For 10 sulfur-doped crystals, the table gives distance to the site's neighbours, change in volume per atom, substitution energy and gap between filled and empty levels as calculated with r2SCAN in the unnamed plane-wave code.

\begin{tabular}{lrrrrrr}
\hline
crystal & crystal structure & defect & mean distance to neighbours (Å) & change in volume (\%) & substitution energy (eV) & gap between filled and empty levels (eV) \\
\hline
SrCa4O5 & C2/m & S-doped, cell of 30 atoms & 2.6553 & 4.35 & 3.0 & 3.791 \\
MgWO4 & P2/c & S-doped, cell of 24 atoms & 2.1670 & 8.75 & 4.5 & 2.638 \\
MgTi2O5 & Cmcm & S-doped, cell of 48 atoms & 2.3673 & 2.42 & 4.8 & 2.436 \\
CdSe & rock salt & S-doped, cell of 54 atoms & 2.7783 & -0.41 & -0.1 & 0.044 \\
SiC & R3m & S-doped, cell of 70 atoms & 2.2067 & 1.48 & 4.2 & 0.000 \\
ScInN2 & P4/mmm & S-doped, cell of 32 atoms & 2.4903 & 3.54 & 1.1 & 0.000 \\
LiF & rock salt & S-doped, cell of 54 atoms & 2.2554 & 5.46 & 8.1 & 0.000 \\
HgSe & zinc blende & S-doped, cell of 54 atoms & 2.5873 & -0.47 & 0.1 & 0.000 \\
Cd2Si2As3P & C2 & S-doped, cell of 32 atoms & 2.5128 & 0.78 & 0.6 & 0.000 \\
Sc4AlN5 & I4/m & S-doped, cell of 30 atoms & 2.4182 & 3.70 & 1.4 & 0.000 \\
\hline
\end{tabular}

In most cases, the crystals with the higher substitution energy have the smaller distance to the site's neighbours. Against this tendency, S-doped SrCa4O5 has a higher substitution energy than S-doped ScInN2 (3.0 eV against 1.1 eV) and yet a larger distance to the site's neighbours (2.6553 Å against 2.4903 Å). The highest substitution energy in the table belongs to S-doped LiF, 8.1 eV, the lowest to S-doped CdSe, -0.1 eV.